**Calculated values of formation energy, elastic constant C11 and longitudinal speed of sound: crystals that contain iron**

The following values of formation energy, elastic constant C11 and longitudinal speed of sound for 12 crystals that contain iron are calculated, not measured. The calculations used PET-OMat-S as implemented in UPET.

```
crystal     structure  formation energy (eV/atom)  C11 (GPa)  longitudinal speed of sound (km/s)
K3Fe2Cl7       I4/mmm                       -1.48       34.7                                3.75
ZrFePdSi2       I-4m2                       -0.68      235.1                                6.25
MnFeCo6Si8         R3                       -0.57      366.8                                7.50
LuFe2B2C       I4/mmm                       -0.41      268.1                                5.90
Ta2MnFe        P4/mmm                       -0.22      352.7                                4.90
FePdPt           P3m1                       -0.13      282.8                                4.37
Fe3Co2Pt3       P-4m2                       -0.12      198.9                                4.13
MnFeNi9Pt        P3m1                       -0.09      337.8                                5.54
Nb2MnFe        P4/mmm                       -0.08      302.4                                5.73
Fe4Pt          I4/mmm                       -0.06      218.5                                4.76
FeCo3           P-3m1                        0.04      238.6                                4.86
MnFe2Co         P-6m2                        0.04      368.1                                6.34
```

- As a rule, though not always, a higher longitudinal speed of sound comes with a higher elastic constant C11.
- Compare ZrFePdSi2 and Ta2MnFe: the longitudinal speed of sound is higher for ZrFePdSi2 (6.25 km/s as opposed to 4.90 km/s), yet the elastic constant C11 of ZrFePdSi2 is lower, at 235.1 GPa against 352.7 GPa.
- Another exception is LuFe2B2C, whose longitudinal speed of sound of 5.90 km/s is higher than the 5.54 km/s of MnFeNi9Pt, while its elastic constant C11 of 268.1 GPa is nonetheless lower than that of MnFeNi9Pt, which is 337.8 GPa.
- Splitting the table, the 5 crystals that contain manganese give a mean elastic constant C11 of 345.6 GPa, while the others give 211.0 GPa.
- The elastic constant C11 is highest for MnFe2Co, at 368.1 GPa, and lowest for K3Fe2Cl7, at 34.7 GPa.